### Point defects in crystals that contain gallium: calculated defect formation energy, maximum shift of a host atom and outward shift of the neighbours

For 15 point defects in crystals that contain gallium, the defect formation energy, maximum shift of a host atom and outward shift of the neighbours were determined by calculation. The method was PET-MAD-S 1.6 and the code was UPET 0.3.1.

```
crystal,crystal structure,defect,defect formation energy (eV),max. shift of a host atom (Å),mean outward shift of neighbours (Å)
GaAlAs2,R3m,"As vacancy (next to 1 Al and 3 Ga), cell of 27 atoms",3.924,0.36,-0.2
Ga2InAs3,Imm2,"In vacancy, cell of 29 atoms",3.489,0.42,-0.3
SrGa2H2,P-3m1,"Sr vacancy, cell of 29 atoms",3.415,0.07,0.0
AlGa4In3P8,Pm,"P vacancy (site 8 of 8), cell of 31 atoms",3.049,0.66,-0.1
GaIn4Sb3P2,R3m,"P vacancy (next to 4 In), cell of 29 atoms",2.538,0.65,-0.2
Ga3Sb2As,P3m1,"Ga vacancy (next to 4 Sb), cell of 23 atoms",2.281,0.28,-0.3
YScTa2Ga4As4,C222,"As vacancy (14-fold site), cell of 23 atoms",1.688,0.30,0.0
Ga3InSb4,P-43m,"Sb-on-Ga antisite, cell of 32 atoms",1.599,0.20,0.2
AlGa5Sb5As,Pmm2,"Ga-on-Sb antisite (site 5 of 5), cell of 24 atoms",1.280,0.17,-0.2
BaGa6Ir,P4/mmm,"Ga-on-Ir antisite, cell of 32 atoms",1.082,0.12,0.1
Al5Ga2As7,C2,"Ga-on-Al antisite (site 3 of 3), cell of 28 atoms",0.348,0.01,0.0
Al5GaAs3P3,P3m1,"As-on-P antisite (site 3 of 3), cell of 48 atoms",0.237,0.06,0.0
Ga2InAs2P,Imm2,"As-on-P antisite, cell of 30 atoms",0.058,0.06,0.1
AlGa3Sb4,Cm,"Al-on-Ga antisite (site 4 of 4), cell of 32 atoms",-0.052,0.01,0.0
AlGa3Bi2As2,P3m1,"Al-on-Ga antisite (site 2 of 3), cell of 32 atoms",-0.229,0.01,0.0
```

Values of the defect formation energy range from -0.229 eV for the Al-on-Ga antisite in AlGa3Bi2As2 to 3.924 eV for the As vacancy in GaAlAs2. In broad terms, the maximum shift of a host atom tends to be larger where the defect formation energy is higher. Comparing the Sr vacancy in SrGa2H2 with the As vacancy in YScTa2Ga4As4 illustrates a departure from the trend. With a defect formation energy of 3.415 eV against 1.688 eV, the Sr vacancy in SrGa2H2 might be expected to follow the pattern, yet its maximum shift of a host atom of 0.07 Å is smaller than the 0.30 Å found for the As vacancy in YScTa2Ga4As4. Energies are quoted for neutral defects, with the pure elements serving as the reference for exchanged atoms.